**Crystals of space group R-3m: mean nearest-neighbour distance and density**

Using the chgnet package and CHGNet 0.3.0, the mean nearest-neighbour distance and density were calculated for 7 crystals of space group R-3m, as listed in the table below. Keep in mind that the mean atomic mass comes straight from the formula, not from the calculations.

```
crystal  mean nearest-neighbour distance (Å)  density (g/cm³)  mean atomic mass (u)
Ca2BrN                                  2.63            3.471                 43.52
FePt3                                   2.65           18.120                160.27
Ba2BrN                                  3.00            5.043                 92.14
Sr2BrN                                  2.81            4.466                 67.29
Al4C3                                   1.97            2.930                 20.57
CoPd                                    2.65           10.191                 82.68
Ga3NO3                                  1.94            6.044                 38.74
```

Looking at the density, Al4C3 is at the low end of the table with 2.930 g/cm³ and FePt3 at the high end with 18.120 g/cm³. As a rule, the density and the mean atomic mass go up together here, though not in every case.

Ga3NO3 does not fit this tendency. Its density is higher than that of Sr2BrN (6.044 g/cm³ against 4.466 g/cm³), yet its mean atomic mass is lower (38.74 u against 67.29 u). Sr2BrN is the less dense of the two even though its atoms are heavier. The reason is that they take up more room: 25.0 Å³ per atom against 10.6 Å³ for Ga3NO3. Since density is mean atomic mass over volume per atom, the extra volume more than offsets the extra mass. In the series Ca2BrN 3.471 g/cm³, Sr2BrN 4.466 g/cm³, Ba2BrN 5.043 g/cm³, only one element changes, moving down its group, and the density goes up at every step.